## Calculated degree of spin polarisation near the Fermi level, maximum atomic spin moment and density of states near the Fermi level of crystals of three elements

For 7 crystals of three elements, the degree of spin polarisation near the Fermi level, maximum atomic spin moment and density of states near the Fermi level listed here come from calculations with vdW-DF2, carried out in SIESTA. The geometry of each crystal came from an earlier relaxation with PBE+D3(BJ), a method other than the one used for the values here. The mean atomic mass shown alongside follows from the formula alone and is not a calculated result.

| crystal | structure | degree of spin polarisation (%) | mean atomic mass (u) | max. spin moment of an atom (μB) | DOS within 0.2 eV of the Fermi level (states/eV per atom) |
|---|---|---|---|---|---|
| TiPtTe4 | P2/m | 28 | 125.56 | 0.221 | 0.5 |
| RuWO4 | P-6m2 | 19 | 58.15 | 0.255 | 0.6 |
| CoNiO4 | R-3m | 62 | 30.27 | 0.655 | 0.4 |
| VPtS4 | C2/m | 74 | 62.38 | 1.227 | 0.4 |
| VPtSe4 | C2/m | 62 | 93.65 | 1.409 | 0.4 |
| VPtTe4 | C2/m | 48 | 126.07 | 1.660 | 0.5 |
| FeNiO4 | R-3m | 100 | 29.76 | 1.768 | 0.5 |

There is a general trend linking the two properties. Crystals whose maximum atomic spin moment is larger mostly have a degree of spin polarisation near the Fermi level that is higher too. The trend does not always hold. VPtTe4 has a larger maximum atomic spin moment than VPtS4 (1.660 μB against 1.227 μB), yet its degree of spin polarisation near the Fermi level is lower: 48 % compared with 74 %. At one end of the range stands FeNiO4, whose maximum atomic spin moment of 1.768 μB is the largest here. At the other end is TiPtTe4, with 0.221 μB. Among the 3 entries that contain vanadium, the mean maximum atomic spin moment is 1.432 μB, while for the others it is 0.725 μB. The series VPtS4 1.227 μB, VPtSe4 1.409 μB, VPtTe4 1.660 μB shows how the maximum atomic spin moment increases step by step as one element is swapped for its heavier group neighbours.